Longitudinal speed of sound, volume per atom and bulk modulus of crystals of space group Pmc2_1

Here, 9 crystals of space group Pmc2_1 are listed with their longitudinal speed of sound, volume per atom and bulk modulus. Each value was computed with PET-OMat-S in UPET 0.3.1.

| crystal | longitudinal speed of sound (km/s) | volume per atom (Å³) | bulk modulus (GPa) |
|---|---|---|---|
| TiWO5 | 2.83 | 16.796 | 20.15 |
| ZrPdSi2 | 5.49 | 16.483 | 130.44 |
| Pd2SiGe | 4.85 | 15.870 | 132.79 |
| VMoGe4 | 5.80 | 15.805 | 138.69 |
| GaIr2Ge | 4.31 | 15.499 | 177.18 |
| PtIrSi2 | 5.00 | 14.903 | 195.94 |
| PdIrSi2 | 5.33 | 14.759 | 177.17 |
| NiIrSi2 | 5.56 | 13.318 | 185.55 |
| Ta2NbN3 | 6.71 | 11.645 | 299.76 |

Among these crystals, the bulk modulus is highest for Ta2NbN3, with 299.76 GPa. It is lowest for TiWO5, with 20.15 GPa. The bulk modulus and the volume per atom seem to move in opposite directions. There may be exceptions to this. One exception can be seen when GaIr2Ge is compared with PdIrSi2. GaIr2Ge has the higher bulk modulus, 177.18 GPa against 177.17 GPa. But its volume per atom is larger, 15.499 Å³ against 14.759 Å³.